## Values of densities of states near the Fermi level obtained for crystals of space group C2/m

For 11 crystals of space group C2/m, the densities of states near the Fermi level were calculated with LDA using CP2K, and the results are given in the following table. These calculations were based on structures that had earlier been relaxed with PBEsol. The mean atomic mass did not come from the calculations. It was obtained directly from the formula of each crystal.

| crystal | DOS within 0.2 eV of the Fermi level (states/eV per atom) | mean atomic mass (u) |
|---|---|---|
| Ti5CN4 | 0.34 | 31 |
| Al2Ni | 0.34 | 38 |
| Al6FeMo | 0.55 | 39 |
| FeCo4 | 0.96 | 58 |
| Y2Al3As2 | 0.33 | 58 |
| NiCu5 | 0.41 | 63 |
| Ga4Ni3 | 0.46 | 65 |
| ZnGa4Ni | 0.32 | 67 |
| Ge3Sn | 0.08 | 84 |
| Zr4CuAg | 0.67 | 89 |
| In2Ni3Bi2 | 0.50 | 118 |

Knowing the density of states near the Fermi level of a crystal in this table gave little indication of its mean atomic mass. Of the crystals in the table, FeCo4 had the highest density of states near the Fermi level, at 0.96 states/eV per atom, and Ge3Sn the lowest, at 0.08 states/eV per atom.